For 12 crystals of four elements I calculated the formation energy, effective electron mass and minimum direct gap with PBE+D3(BJ), running the calculations in SIESTA. The results are in the table that follows. The column for mean atomic mass needs no calculation. It follows from the formula of each crystal.

```
crystal             formation energy (eV/atom)  mean atomic mass (u)  electron mass (mₑ)  minimum direct gap (eV)
LaBiI2O2 (P4mm)                         -2.092                   106                0.22                     1.84
Cs2InAgCl6 (Fm-3m)                      -1.683                    70                0.27                     0.98
Mg6Te4SeS (C222)                        -0.964                    64                0.21                     2.31
Ba2NaLiBi2 (P-62m)                      -0.887                   120                0.09                     0.52
Zn2Cd2SeS3 (P3m1)                       -0.737                    66                0.14                     0.89
GaInSeS (P-6m2)                         -0.590                    74                0.12                     0.54
BiSbSe2I2 (P2_1/m)                      -0.569                   124                0.27                     1.35
Al2Ga2As3P (Cm)                         -0.398                    56                0.09                     1.10
Ga7SbAs2P4 (Cm)                         -0.314                    63                0.07                     0.72
Ga5InAs5P (Cm)                          -0.284                    72                0.03                     0.32
Ga4In4As3P5 (Cm)                        -0.247                    70                0.05                     0.53
Na2Zn2SeC (P4mm)                        -0.062                    45                0.12                     0.87
```

A larger minimum direct gap usually goes with a larger effective electron mass here. The tendency does not hold for Mg6Te4SeS and Cs2InAgCl6. The minimum direct gap of Mg6Te4SeS is 2.31 eV and that of Cs2InAgCl6 is 0.98 eV, but the effective electron mass of Mg6Te4SeS, 0.21 mₑ, is smaller than the 0.27 mₑ of Cs2InAgCl6. Of the crystals in the table, 4 contain phosphorus. Their mean effective electron mass is 0.06 mₑ, while the others average 0.18 mₑ.